Results for crystals with the Heusler structure that contain gold: lattice parameter a, formation energy and maximum zone-centre phonon frequency without LO shift

We calculated the lattice parameter a, formation energy and maximum zone-centre phonon frequency without LO shift of 7 crystals with the Heusler structure that contain gold with LDA, using GPAW. The values are collected below.

```
crystal  a (Å)  formation energy (eV/atom)  max. phonon at Γ, no LO shift (cm⁻¹)
Cd2AgAu  6.537                       -0.16                                138.71
AuHgPd2  6.352                       -0.20                                174.57
HfAu2Sn  6.713                       -0.35                                113.79
TiGaAu2  6.342                       -0.39                                170.00
Mg2AgAu  6.445                       -0.49                                265.58
Li2AuAs  6.100                       -0.51                                366.49
Ca2AgAu  7.090                       -0.57                                213.58
```

The maximum zone-centre phonon frequency without LO shift mostly runs against the formation energy. A crystal whose formation energy is higher usually has a lower maximum zone-centre phonon frequency without LO shift. An exception appears with Cd2AgAu, whose formation energy of -0.16 eV/atom exceeds that of HfAu2Sn (-0.35 eV/atom). Its maximum zone-centre phonon frequency without LO shift, 138.71 cm⁻¹, is nevertheless higher than that of HfAu2Sn, 113.79 cm⁻¹. Across the table the formation energy ranges from -0.57 eV/atom for Ca2AgAu to -0.16 eV/atom for Cd2AgAu.